For 6 crystals of space group Cmmm, the table gives the mean nearest-neighbour distance, band gap and lattice parameter c as calculated with RPBE in GPAW.

| crystal | mean nearest-neighbour distance (Å) | band gap (eV) | c (Å) |
|---|---|---|---|
| WMo | 2.7531 | 0.000 | 4.49 |
| GeSnO4 | 1.9671 | 0.556 | 3.09 |
| Ta2O5 | 1.9615 | 2.163 | 3.91 |
| SiGeO4 | 1.8415 | 2.407 | 2.82 |
| TiGeO4 | 1.9407 | 1.206 | 2.94 |
| TiSiO4 | 1.8584 | 1.154 | 2.83 |

Crystals with a larger mean nearest-neighbour distance tend to have a smaller band gap. One exception is Ta2O5, whose mean nearest-neighbour distance (1.9615 Å) is larger than that of TiSiO4 (1.8584 Å) while its band gap (2.163 eV) is larger than that of TiSiO4 (1.154 eV). Of all entries, SiGeO4 has the largest band gap and WMo the smallest band gap, with 2.407 eV and 0.000 eV. With RPBE, band gaps usually come out smaller than in measurements.